I calculated the lattice parameter a, density and effective electron mass of 8 crystals of space group Pc with PBE, using GPAW 26.7.0, and the values are collected below.

```
crystal     a (Å)  density (g/cm³)  electron mass (mₑ)
Hf2SiSnO8    5.61              7.6                0.45
HfTiO4       4.88              7.3                2.02
Fe2SbAsS2    5.91              6.6                0.98
Zn2SiSnN4    5.31              5.7                0.18
Zn2SiGeN4    5.17              5.3                0.24
GaAgSeS      6.90              5.0                0.08
ScAlGa2As4   7.19              4.2                0.07
Mg2SiGeN4    5.14              3.7                0.30
```

HfTiO4 has the largest effective electron mass in the table (2.02 mₑ), and ScAlGa2As4 has the smallest effective electron mass (0.07 mₑ). Crystals with a larger effective electron mass mostly have a higher density as well. One exception is Mg2SiGeN4: its effective electron mass is larger than that of Zn2SiSnN4 (0.30 mₑ against 0.18 mₑ), yet its density is lower (3.7 g/cm³ against 5.7 g/cm³). Volumes from PBE are usually a little larger than measured, and the densities a little lower as a result.